The following table covers 6 crystals of space group P-42_1m. The lattice parameter c, longitudinal speed of sound and Poisson's ratio given there were calculated in SevenNet with SevenNet-l3i5.

```
crystal     c (Å)  longitudinal speed of sound (km/s)  Poisson's ratio
Sr2CdSi2O7  5.271                                5.18            0.326
HfVO4       6.234                                6.72            0.324
MgZnF4      6.279                                6.17            0.309
ZrGeO4      6.254                                7.66            0.289
GeSnO4      6.174                                7.09            0.269
SnSiO4      5.991                                8.06            0.257
```

Of the crystals in the table, SnSiO4 has the highest longitudinal speed of sound, at 8.06 km/s, and Sr2CdSi2O7 has the lowest longitudinal speed of sound, at 5.18 km/s. Crystals with a higher longitudinal speed of sound tend, on the whole, to have a lower Poisson's ratio. For HfVO4 and MgZnF4 the tendency is reversed. The longitudinal speed of sound is 6.72 km/s for HfVO4 and 6.17 km/s for MgZnF4, while the Poisson's ratio is 0.324 and 0.309, so that the Poisson's ratio of HfVO4 is higher despite its higher longitudinal speed of sound.